For 7 crystals that contain sulfur, the density and volume per atom were calculated with PBE in the unnamed plane-wave code. The results are given in the following table.

```
crystal	structure	density (g/cm³)	volume per atom (Å³)
SnS2	fluorite	4.4	22.9
CdS	NiAs type	5.7	21.2
MgBe2S3	P4/mmm	1.8	21.0
BeS	zinc blende	2.4	14.5
In2S	P6mm	5.3	27.6
CdHg2S3	I-4m2	6.3	26.6
Mo2Se2S	P-6m2	5.1	25.0
```

The data indicate that volume per atom and density tend to increase together. A larger volume per atom is mostly accompanied by a higher density. The tendency is not followed by Mo2Se2S and CdS. Here Mo2Se2S has the larger volume per atom, 25.0 Å³ compared with 21.2 Å³, while its density of 5.1 g/cm³ is lower than the value of 5.7 g/cm³ for CdS. The density of a crystal is its mean atomic mass divided by its volume per atom. For mass in u and volume in Å³, a factor of 1.6605 converts the result to g/cm³. Despite closely similar values of volume per atom (21.2 Å³ for CdS, 21.0 Å³ for MgBe2S3), the density is 5.7 g/cm³ for CdS and 1.8 g/cm³ for MgBe2S3.